What we had here were 8 crystals of two elements, and for each of them we calculated the longitudinal speed of sound and maximum atomic spin moment with r2SCAN, using the unnamed code.

| crystal | structure | longitudinal speed of sound (km/s) | max. spin moment of an atom (μB) |
|---|---|---|---|
| VO2 | fluorite | 8.765 | 0.987 |
| TiCo | CsCl type | 6.480 | 1.392 |
| Co2B | antifluorite | 6.457 | 1.127 |
| LiNi8 | I4/mmm | 5.944 | 0.742 |
| Co4W | I4/m | 5.637 | 1.484 |
| ErAl2 | cubic Laves | 5.314 | 3.022 |
| MoP2 | Pa-3 | 5.232 | 1.980 |
| Gd2O3 | P-4m2 | 4.860 | 6.836 |

Looking down the maximum atomic spin moment column, Gd2O3 came out on top with 6.836 μB, while LiNi8 was at the other end with 0.742 μB. Crystals whose longitudinal speed of sound was higher usually had a maximum atomic spin moment that was smaller, with some exceptions. One exception was TiCo against LiNi8. TiCo had the higher longitudinal speed of sound (6.480 km/s against 5.944 km/s), yet its maximum atomic spin moment was larger, 1.392 μB against 0.742 μB.